**Band gaps of crystals of two elements**

To get a feel for how such data can be read, we start from a table of 18 crystals of two elements. Their band gaps were calculated with r2SCAN+D3(BJ) in GPAW. It is important to know that the atomic positions and cell shapes came from an earlier relaxation with PBEsol. One column needs no calculation at all: the mean atomic mass comes straight from the formula of each crystal.

| crystal | band gap (eV) | mean atomic mass (u) |
|---|---|---|
| Li9Al4 (C2/m) | 0.0 | 13.11 |
| LiPb (CsCl type) | 0.0 | 107.07 |
| SiC (NiAs type) | 0.0 | 20.05 |
| Cu3Sn (Pmmn) | 0.0 | 77.34 |
| Al2Cu (Immm) | 0.0 | 39.17 |
| NaIn3 (Cu3Au type) | 0.0 | 91.86 |
| SnP (I4mm) | 0.0 | 74.84 |
| Al2Ga (C2/c) | 0.0 | 41.23 |
| B2Te5 (I4/m) | 0.8 | 94.23 |
| CuBr (zinc blende) | 0.9 | 71.72 |
| GaAs (zinc blende) | 1.0 | 72.32 |
| ZnTe (P6_422) | 1.1 | 96.49 |
| InP (wurtzite) | 1.2 | 72.90 |
| AlP (zinc blende) | 1.9 | 28.98 |
| SrTe (rock salt) | 2.1 | 107.61 |
| Si3N4 (P6_3/m) | 5.0 | 20.04 |
| CsCl (CsCl type) | 5.9 | 84.18 |
| SrF2 (fluorite) | 7.7 | 41.87 |

A similar mean atomic mass does not guarantee a similar band gap, as Al2Ga and SrF2 show. With 41.23 u and 41.87 u, their mean atomic mass hardly differs, but the band gap is 0.0 eV and 7.7 eV respectively. If we compare the mean atomic mass with the band gap, no clear pattern appears in these data.